Computed distance to the site's neighbours, change in volume per atom and maximum gap near the Fermi level for point defects in crystals that contain silver

I calculated the distance to the site's neighbours, change in volume per atom and maximum gap near the Fermi level of 9 point defects in crystals that contain silver with r2SCAN in the unnamed code and list the results in the table below.

```
crystal      crystal structure                      defect  mean distance to neighbours (Å)  change in volume (%)  max. gap near the Fermi level (eV)
Ag3AsS4                 Pmn2_1  Se-doped, cell of 32 atoms                            2.596                   0.3                                 0.8
AgGaS2                   I-42d  Se-doped, cell of 32 atoms                            2.528                   0.9                                 1.5
CuAgBr2                  P-4m2  Te-doped, cell of 32 atoms                            2.554                   0.8                                 0.8
GaInCuAgTe4                I-4                      20% Hg                            2.812                   0.7                                 0.5
AlAgSnTe4                  I-4  Zn-doped, cell of 35 atoms                            2.657                  −1.1                                 0.8
GaAgSe2                  I-42d  Sb-doped, cell of 40 atoms                            2.642                   0.9                                 0.6
InAgO2                    R-3m  Al-doped, cell of 28 atoms                            1.952                  −4.0                                 0.9
InCd2AgS4                I-42m  Ti-doped, cell of 40 atoms                            2.364                  −0.8                                 1.3
CdAg2SnSeS3                 Cm                    8.33% Cl                            2.776                   1.2                                 0.3
```

At the upper end of the maximum gap near the Fermi level values lies Se-doped AgGaS2 with 1.5 eV. At the lower end lies CdAg2SnSeS3 with 8.33% Cl with 0.3 eV. As a rule, though not without exceptions, the crystals with a larger maximum gap near the Fermi level are those whose distance to the site's neighbours is smaller. An exception: Se-doped AgGaS2 has a larger maximum gap near the Fermi level than Al-doped InAgO2 (1.5 eV against 0.9 eV), yet its distance to the site's neighbours of 2.528 Å is larger than the 1.952 Å of Al-doped InAgO2.